Below are mean nearest-neighbour distance, density of states near the Fermi level and elastic constant C11 for 11 crystals of two elements, as obtained from calculations with r2SCAN in VASP.

| crystal | mean nearest-neighbour distance (Å) | DOS within 0.2 eV of the Fermi level (states/eV per atom) | C11 (GPa) |
|---|---|---|---|
| Cr2Al (I4/mmm) | 2.436 | 0.8 | 383 |
| TaW (CsCl type) | 2.797 | 0.7 | 368 |
| AlNi3 (Cu3Au type) | 2.493 | 0.6 | 273 |
| InP (rock salt) | 2.747 | 0.5 | 158 |
| NiCu3 (Cu3Au type) | 2.508 | 0.5 | 215 |
| NbAl (P4/mmm) | 2.827 | 0.5 | 321 |
| MnB2 (P6/mmm) | 1.924 | 0.4 | 460 |
| YO (rock salt) | 2.398 | 0.4 | 340 |
| ZrN (rock salt) | 2.294 | 0.3 | 558 |
| TaHg3 (Cu3Au type) | 3.044 | 0.3 | 165 |
| YSb (rock salt) | 3.106 | 0.1 | 151 |

ZrN has the highest elastic constant C11, at 558 GPa. YSb has the lowest, at 151 GPa. Crystals with a larger mean nearest-neighbour distance tend to have a lower elastic constant C11.

The tendency does not hold for TaW compared with AlNi3. With mean nearest-neighbour distance values of 2.797 Å and 2.493 Å, their elastic constants C11 are 368 GPa and 273 GPa, so the elastic constant C11 of TaW is higher. Likewise, NbAl has a larger mean nearest-neighbour distance than InP (2.827 Å against 2.747 Å) and yet an elastic constant C11 that is higher (321 GPa against 158 GPa).